Calculated band gap, electron affinity, ionisation energy and surface energy for films with (11-20) faces that contain phosphorus

Here we give calculated band gap, electron affinity, ionisation energy and surface energy for 9 films with (11-20) faces that contain phosphorus. All values come from PBE runs in GPAW.

| crystal | crystal structure | film | band gap (eV) | electron affinity (eV) | ionisation energy (eV) | surface energy (J/m²) |
|---|---|---|---|---|---|---|
| Al3AsP2(11-20) | P3m1 | 3.9 Å | 2.17 | 3.74 | 5.905 | 0.646 |
| InP(11-20) | wurtzite | 4.2 Å | 2.03 | 3.56 | 5.593 | 0.443 |
| GaP(11-20) | wurtzite | 3.9 Å | 2.03 | 3.64 | 5.671 | 0.584 |
| GaInAsP(11-20) | P3m1 | 4.1 Å | 1.91 | 3.49 | 5.406 | 0.454 |
| AlInSbP(11-20) | P3m1 | 8.6 Å | 1.22 | 3.92 | 5.133 | 0.450 |
| Al2SbP(11-20) | R3m | 12.4 Å | 0.64 | 4.24 | 4.881 | 0.522 |
| AlB2AsP2(11-20) | P3m1 | 8.7 Å | 0.52 | 4.61 | 5.126 | 0.830 |
| BP(11-20) | R-3m | 9.7 Å | 0.38 | 4.94 | 5.321 | 1.919 |
| Cs4PBr(11-20) | R-3m | 6.2 Å | 0.15 | 1.65 | 1.801 | 0.088 |

In this set, the electron affinity is largest for BP(11-20) (4.94 eV) and smallest for Cs4PBr(11-20) (1.65 eV). Looking across the table, electron affinity and surface energy mostly move together, a larger electron affinity usually meaning a higher surface energy. Despite an electron affinity of 3.92 eV, larger than the 3.64 eV of GaP(11-20), AlInSbP(11-20) has a surface energy of 0.450 J/m², which is lower than the 0.584 J/m² of GaP(11-20).